Density, formation energy and volume per atom of crystals of space group Cm that contain nitrogen

We calculate the density, formation energy and volume per atom of 7 crystals of space group Cm that contain nitrogen. We use PBEsol and run the calculations in the unnamed code. The table below shows the results. We list the mean atomic mass for comparison. It comes from the formula, not from the calculations.

```
crystal      density (g/cm³)  formation energy (eV/atom)  volume per atom (Å³)  mean atomic mass (u)
AlGa2InAsN3              5.1                      -0.279                16.179                 49.77
Y2ScBN4                  3.9                      -1.277                15.448                 36.20
Y2ScInN4                 6.2                      -1.354                13.130                 49.20
Y2ScGaN4                 5.8                      -1.371                12.567                 43.56
Zr2NbCN2                 7.0                      -1.041                12.514                 52.56
Y2ScAlN4                 5.2                      -1.591                12.312                 38.22
Zr2Nb3C2N3               7.7                      -1.175                11.307                 52.72
```

Y2ScBN4 shows the lowest density, 3.9 g/cm³. Zr2Nb3C2N3 shows the highest, 7.7 g/cm³. As a rule, a higher density comes with a higher mean atomic mass. The rule is a tendency, not a law. AlGa2InAsN3 has a density of 5.1 g/cm³ and a mean atomic mass of 49.77 u. Y2ScGaN4 has a higher density, 5.8 g/cm³. Its mean atomic mass, 43.56 u, is nonetheless lower. This pair goes against the trend. The atoms of AlGa2InAsN3 are heavier, yet AlGa2InAsN3 is the less dense crystal. They take up more room: 16.179 Å³ per atom against 12.567 Å³ for Y2ScGaN4. Density is mean atomic mass over volume per atom, so the larger volume decides the matter. Compare AlGa2InAsN3 with Y2ScAlN4. The density is almost equal (5.1 g/cm³ and 5.2 g/cm³). The mean atomic mass is not (49.77 u and 38.22 u). Group the crystals. Those that contain yttrium (4 of them) average 5.3 g/cm³ in density. The remaining ones average 6.6 g/cm³.